# Calculated gap between filled and empty levels and distance to the site's neighbours of point defects in crystals that contain nitrogen

The table below lists the gap between filled and empty levels and distance to the site's neighbours of 9 point defects in crystals that contain nitrogen, all of which were calculated with PBE in the unnamed plane-wave code.

```
crystal      crystal structure                      defect  gap between filled and empty levels (eV)  mean distance to neighbours (Å)
TaNO                    P2_1/c   F-doped, cell of 24 atoms                                      0.00                            2.201
Ga5InN6                   P3m1  As-doped, cell of 36 atoms                                      0.58                            2.324
Si5GeN8                    I-4  Bi-doped, cell of 56 atoms                                      0.28                            2.186
ScN                   P6_3/mmc  Sb-doped, cell of 32 atoms                                      0.05                            2.542
Al2Ga3In3N8                 Cm  Ge-doped, cell of 32 atoms                                      0.00                            1.975
Si3N4                     P31c   S-doped, cell of 28 atoms                                      0.54                            2.216
Si2N2O                  Cmc2_1  Ge-doped, cell of 40 atoms                                      0.91                            2.239
InAlN2                      Cm   C-doped, cell of 36 atoms                                      0.00                            2.046
GaInN2                      Cm   C-doped, cell of 36 atoms                                      0.00                            2.098
```

Although the distance to the site's neighbours of F-doped TaNO (2.201 Å) is very close to that of S-doped Si3N4 (2.216 Å), the two differ clearly in gap between filled and empty levels, with 0.00 eV against 0.54 eV. There is a general tendency for the gap between filled and empty levels to be larger where the distance to the site's neighbours is larger, even if not every crystal follows it. This tendency does not hold everywhere. Sb-doped ScN has a larger distance to the site's neighbours than S-doped Si3N4 (2.542 Å against 2.216 Å), yet its gap between filled and empty levels of 0.05 eV is smaller than the 0.54 eV of S-doped Si3N4. Taking the mean gap between filled and empty levels separately, we obtain 0.58 eV for the 3 crystals that contain silicon and 0.10 eV for all others.